Listed below are density of states near the Fermi level, work function and surface energy of 16 films with (100) faces that contain arsenic. All values were calculated with PBEsol using GPAW 26.7.0.

| crystal | crystal structure | film | DOS within 0.2 eV of the Fermi level (states/eV per atom) | work function (eV) | surface energy (J/m²) |
|---|---|---|---|---|---|
| Al3InAs4(100) | I4/mmm | 5.4 Å | 0.46 | 4.93 | 0.4 |
| In2WMoAs2(100) | C2/m | 14.0 Å | 0.66 | 4.17 | 0.8 |
| SrPd2As2(100) | P4/nmm | 4.4 Å | 0.73 | 3.97 | 0.8 |
| MoAs2(100) | I4/mmm | 6.7 Å | 0.58 | 4.49 | 0.9 |
| SrCu2As2(100) | I4/mmm | 6.2 Å | 0.39 | 3.87 | 0.9 |
| SrNiCuAs2(100) | I-4m2 | 8.3 Å | 0.44 | 3.76 | 1.0 |
| Cu2As(100) | P4/nmm | 7.5 Å | 0.51 | 4.90 | 1.0 |
| WAs2(100) | C2/m | 11.9 Å | 0.57 | 4.66 | 1.4 |
| LiFeAs(100) | P4/nmm | 7.5 Å | 0.62 | 4.16 | 1.4 |
| Cr2SbAs(100) | Pmn2_1 | 5.5 Å | 0.60 | 4.52 | 1.4 |
| ZrHfAs4(100) | Pmn2_1 | 5.5 Å | 0.44 | 4.60 | 1.5 |
| NiRhAs(100) | P4/nmm | 8.9 Å | 0.54 | 4.96 | 1.8 |
| GaMoAs(100) | I4mm | 4.9 Å | 0.57 | 4.68 | 1.8 |
| MnAs(100) | Pnma | 8.1 Å | 0.64 | 4.88 | 2.1 |
| NbAsP(100) | C2/m | 11.9 Å | 0.33 | 3.78 | 2.4 |
| Nb2AsP(100) | Imm2 | 5.0 Å | 0.80 | 4.62 | 2.7 |

- NiRhAs(100) has the largest work function in the table, 4.96 eV. The smallest belongs to SrNiCuAs2(100), with 3.76 eV.
- Across these crystals, work function and surface energy appear unrelated.
- Mean work function: 3.87 eV for the 3 crystals that contain strontium, 4.57 eV for the others.